**Computed shortest interatomic distance and density of elemental crystals**

For 8 elemental crystals, the shortest interatomic distance and density were computed at the LDA level with the unnamed plane-wave code. The values are given in the table.

| crystal | structure | shortest distance (Å) | density (g/cm³) |
|---|---|---|---|
| Ti | hcp | 2.807 | 4.9 |
| Ge | diamond | 2.434 | 5.4 |
| Cu | fcc | 2.488 | 9.7 |
| Ag | fcc | 2.829 | 11.2 |
| Pd | fcc | 2.716 | 12.5 |
| Hf | hcp | 3.060 | 14.2 |
| Ta | bcc | 2.818 | 17.4 |
| Au | fcc | 2.862 | 19.7 |

Of the crystals listed, Hf had the largest shortest interatomic distance (3.060 Å) and Ge the smallest (2.434 Å). A higher density was, as a rule, accompanied by a larger shortest interatomic distance. The tendency did not hold for Cu compared with Ti: with a higher density (9.7 g/cm³ against 4.9 g/cm³), Cu had a smaller shortest interatomic distance, 2.488 Å against 2.807 Å. Volumes from LDA tend to fall slightly below measured ones, so the densities obtained were likely somewhat overestimated.